The ionisation energy and minimum direct gap in this table came from HSE03 calculations run in VASP, one for each of the 7 films with (10-10) faces. The geometries came from an earlier relaxation with PBEsol.

```json
[
  {"crystal": "AlF3(10-10)", "crystal structure": "R-3c", "film": "7.1 Å", "ionisation energy (eV)": 11.300, "minimum direct gap (eV)": 8.000},
  {"crystal": "SiC(10-10)", "crystal structure": "P6_3mc", "film": "8.0 Å, H-capped", "ionisation energy (eV)": 5.529, "minimum direct gap (eV)": 3.528},
  {"crystal": "CdTe(10-10)", "crystal structure": "wurtzite", "film": "4.0 Å", "ionisation energy (eV)": 5.647, "minimum direct gap (eV)": 2.380},
  {"crystal": "AlAs(10-10)", "crystal structure": "wurtzite", "film": "10.4 Å", "ionisation energy (eV)": 5.694, "minimum direct gap (eV)": 2.169},
  {"crystal": "Al2Ga2In2As3P3(10-10)", "crystal structure": "–", "film": "7 Å, P at the surface", "ionisation energy (eV)": 5.608, "minimum direct gap (eV)": 1.765},
  {"crystal": "CuH(10-10)", "crystal structure": "wurtzite", "film": "12.2 Å", "ionisation energy (eV)": 4.980, "minimum direct gap (eV)": 1.762},
  {"crystal": "Pb3SeS2(10-10)", "crystal structure": "P-3m1", "film": "11.0 Å", "ionisation energy (eV)": 5.080, "minimum direct gap (eV)": 1.163}
]
```

As a tendency rather than a strict rule, the crystals with the higher ionisation energies also had the larger minimum direct gaps. One exception was AlAs(10-10) against SiC(10-10). AlAs(10-10) had the higher ionisation energy (5.694 eV against 5.529 eV), yet its minimum direct gap was smaller, 2.169 eV against 3.528 eV. Looking down the minimum direct gap column, AlF3(10-10) came out on top with 8.000 eV, while Pb3SeS2(10-10) was at the other end with 1.163 eV.